# Crystals that contain titanium: Fermi velocity and maximum atomic spin moment

Here we collect 11 crystals that contain titanium. For each one the table gives the Fermi velocity and maximum atomic spin moment, calculated with LDA (VWN) using FLEUR MaX-R8.1. The geometries come from an earlier relaxation with PBE.

\begin{tabular}{lrr}
\hline
crystal & mean Fermi velocity (×10⁵ m/s) & max. spin moment of an atom (μB) \\
\hline
TiMnCo2 (Heusler) & 2.65 & 2.96 \\
TiCrN2 (P4/mmm) & 4.21 & 2.19 \\
TiNbCoRu (P4mm) & 2.51 & 0.88 \\
TiTaCoRu (P4mm) & 2.68 & 0.74 \\
TiCoRuW (P4mm) & 2.98 & 0.37 \\
Ti2MnFe (P4/mmm) & 3.17 & 0.33 \\
KTiS2 (R-3m) & 2.39 & 0.25 \\
TiGa2Ag (Heusler) & 2.80 & 0.04 \\
TiAl2Ag (Heusler) & 2.78 & 0.00 \\
Ti3Mo (Fm-3m) & 2.86 & 0.00 \\
TiW (P4/mmm) & 3.63 & 0.00 \\
\hline
\end{tabular}

Sorting by maximum atomic spin moment does not bring any clear order into Fermi velocity for this set.